## Crystals of space group P2/m that contain tellurium: lattice parameter a, density and density of states near the Fermi level

For 9 crystals of space group P2/m that contain tellurium, the lattice parameter a, density and density of states near the Fermi level were calculated with rev-vdW-DF2 using VASP 6.6.1, and the results are collected in the table below.

```
crystal    a (Å)  density (g/cm³)  DOS within 0.2 eV of the Fermi level (states/eV per atom)
TiMoTe4    6.317            7.097                                                       0.76
HfNbTe4    6.559            7.782                                                       0.59
FeSbTe4    5.535            7.140                                                       0.58
HfVTe4     6.552            7.481                                                       0.55
HfPdTe4    6.170            7.928                                                       0.50
HfTaTe2S2  6.246            7.775                                                       0.48
TaRuTe4    6.130            8.371                                                       0.46
TiPtTe2S2  6.060            6.782                                                       0.38
HfSnTe2S2  6.404            6.273                                                       0.24
```

Knowing the density of states near the Fermi level of a crystal in this table tells us little about its density. The highest density here is that of TaRuTe4, 8.371 g/cm³, and the lowest is found for HfSnTe2S2, 6.273 g/cm³. For the 3 crystals that contain sulfur, the mean density comes to 6.943 g/cm³. For all other crystals it is 7.633 g/cm³.